### Band gaps of crystals that contain phosphorus

Band gaps were calculated for 8 crystals that contain phosphorus with rSCAN in GPAW and are collected below. Relaxation was done separately, with r2SCAN. The mean atomic mass column comes from the formula, not from the calculations.

<table>
<tr><th>crystal</th><th>structure</th><th>band gap (eV)</th><th>mean atomic mass (u)</th></tr>
<tr><td>In2AsP</td><td>P4/nmm</td><td>0.00</td><td>83.9</td></tr>
<tr><td>In2AsP</td><td>P4/mmm</td><td>0.00</td><td>83.9</td></tr>
<tr><td>In2AsP</td><td>R3m</td><td>0.43</td><td>83.9</td></tr>
<tr><td>InP</td><td>rock salt</td><td>0.00</td><td>72.9</td></tr>
<tr><td>Sc4As3P</td><td>Pm-3m</td><td>0.00</td><td>54.4</td></tr>
<tr><td>AlGa4InP6</td><td>P3m1</td><td>1.40</td><td>50.5</td></tr>
<tr><td>Sc3Al3Ga2P8</td><td>Cmm2</td><td>1.15</td><td>37.7</td></tr>
<tr><td>AlGaPN</td><td>Pmc2_1</td><td>0.58</td><td>35.4</td></tr>
</table>

Where the mean atomic mass is higher, the band gap is mostly smaller. Exception: In2AsP (R3m) has the higher mean atomic mass (83.9 u vs 54.4 u for Sc4As3P), but its band gap is larger (0.43 eV vs 0.00 eV). Mean band gap: 1.04 eV for the 3 crystals that contain gallium, 0.09 eV for the others.